Calculated surface energy and mean nearest-neighbour distance of films that contain boron

For 12 films that contain boron, the surface energy and mean nearest-neighbour distance given here were obtained from PET-MAD-S 1.6 calculations carried out with UPET.

```
crystal,crystal structure,film,surface energy (J/m²),mean nearest-neighbour distance (Å)
InBSb2(11-20),P3m1,6.1 Å,0.214,2.2931
ScTaB2(100),Pmn2_1,9.4 Å,2.951,2.0764
ScNbB2(100),Pmn2_1,7.9 Å,2.877,2.0709
BAs(110),zinc blende,15.2 Å,1.599,2.0482
GaBP2(11-20),P3m1,8.8 Å,0.671,2.0398
ThReB4(010),Cmmm,4.8 Å,2.458,2.0235
TiB(010),Pnma,4.6 Å,3.291,2.0099
BP(110),zinc blende,12.8 Å,2.135,1.9387
LaRh2B2C(100),I4/mmm,5.8 Å,1.969,1.9125
ThPt2B2C(100),I4/mmm,7.6 Å,2.047,1.8975
CaPdBN(100),P4/nmm,5.6 Å,1.363,1.8241
AlBPN(010),Cm,6.1 Å,0.869,1.7183
```

Of all the crystals in the table, InBSb2(11-20) shows the largest mean nearest-neighbour distance (2.2931 Å) and AlBPN(010) the smallest (1.7183 Å). Within this set, knowing the mean nearest-neighbour distance of a crystal says little about its surface energy. Although the mean nearest-neighbour distance of GaBP2(11-20) (2.0398 Å) is almost equal to that of ThReB4(010) (2.0235 Å), their surface energies differ markedly, at 0.671 J/m² and 2.458 J/m².